**Crystals of space group R3m that contain sulfur: calculated shear modulus and longitudinal speed of sound**

The table below lists the shear modulus and longitudinal speed of sound of 13 crystals of space group R3m that contain sulfur, calculated at the PET-OMat-S level with UPET 0.3.1.

| crystal | shear modulus (GPa) | longitudinal speed of sound (km/s) |
|---|---|---|
| Ni2SeS | 49.0 | 5.2 |
| V4SeS7 | 24.6 | 4.5 |
| KCrSeS | 30.4 | 4.9 |
| Mg5Hg3Se4S4 | 15.7 | 3.9 |
| Mg2Zn5Te6S | 17.4 | 3.7 |
| ZnAlSbS | 26.4 | 4.6 |
| Na3SbSe3S | 7.0 | 2.7 |
| NbInCS | 45.0 | 4.5 |
| Zn3Cd2TeS4 | 20.8 | 4.2 |
| Sn4Se3S5 | 24.2 | 3.8 |
| TaCu3SeS3 | 23.5 | 3.6 |
| Cd5Se4S | 15.6 | 3.6 |
| Sn4Te3S5 | 16.2 | 3.3 |

The longitudinal speed of sound ranges from 2.7 km/s for Na3SbSe3S to 5.2 km/s for Ni2SeS. The longitudinal speed of sound and the shear modulus tend to increase together, so that crystals whose longitudinal speed of sound is higher mostly show a higher shear modulus. Not all pairs follow the trend. For Mg5Hg3Se4S4, the longitudinal speed of sound is higher than for TaCu3SeS3 (3.9 km/s against 3.6 km/s), while the shear modulus of Mg5Hg3Se4S4 (15.7 GPa) is lower than that of TaCu3SeS3 (23.5 GPa). Another case of this kind is Zn3Cd2TeS4, whose longitudinal speed of sound of 4.2 km/s exceeds the 3.8 km/s of Sn4Se3S5, yet whose shear modulus of 20.8 GPa is lower than the corresponding 24.2 GPa.